# Computed densities of selected crystals of two elements

This table holds calculated densities for 14 crystals of two elements. The calculations used PBE+D3(BJ) as implemented in the unnamed code. Mean atomic mass: from the formula, not computed.

```
crystal               density (g/cm³)  mean atomic mass (u)
BN (P-1)                            2                  12.4
KS8 (Pmmm)                          2                  32.8
Al2Cu (I4/mcm)                      5                  39.2
AlFe (CsCl type)                    6                  41.4
LiSe2 (fluorite)                    5                  55.0
Si2Br3 (P-3m1)                      3                  59.2
CsLi (WC type)                      2                  69.9
TaO2 (CdI2 type)                    9                  71.0
PtB2 (P6_3mc)                      13                  72.2
Al2Pt (antifluorite)                8                  83.0
LaP (rock salt)                     5                  84.9
CuI (P4/nmm)                        6                  95.2
Ta2N (CdI2 type)                   16                 125.3
TaAs (I4_1md)                      12                 127.9
```

Of the listed crystals, 3 contain tantalum. Their mean density is 12 g/cm³, against 5 g/cm³ for the remainder. A higher density mostly goes with a higher mean atomic mass in this table. Compare Al2Cu and CsLi: density 5 g/cm³ against 2 g/cm³, mean atomic mass 39.2 u against 69.9 u. Despite the higher density, Al2Cu has the lower mean atomic mass. Why CsLi is less dense than Al2Cu despite heavier atoms: they take up more room (56 Å³ per atom against 14 Å³).